Survey of minimum direct gap, density and volume per atom across crystals that contain potassium

The following 7 crystals that contain potassium were calculated with LAK. The program was VASP 6.6.1. The table shows their minimum direct gap, density and volume per atom. One column differs in kind. The mean atomic mass follows from the formula and is not a calculated result.

```
crystal,minimum direct gap (eV),mean atomic mass (u),density (g/cm³),volume per atom (Å³)
KBr (CsCl type),5.21,60,3.175,31.116
KI (CsCl type),4.39,83,3.471,39.707
KSeCN (Pbcm),4.21,36,2.684,22.284
KCdCl3 (cubic perovskite),3.61,52,2.993,28.611
KLaHfTiO6 (F-43m),2.99,50,6.364,13.056
KO (P-62m),2.64,28,2.555,17.904
K2TaNbO6 (P4/mmm),2.49,45,5.739,12.964
```

The minimum direct gap and the volume per atom tend to rise together. Where the minimum direct gap is larger, the volume per atom is mostly larger too. KBr is an exception. Its minimum direct gap is larger than that of KI (5.21 eV against 4.39 eV). Yet its volume per atom, 31.116 Å³, is smaller than that of KI, 39.707 Å³. The volume per atom reaches its maximum for KI and its minimum for K2TaNbO6. The two values are 39.707 Å³ and 12.964 Å³.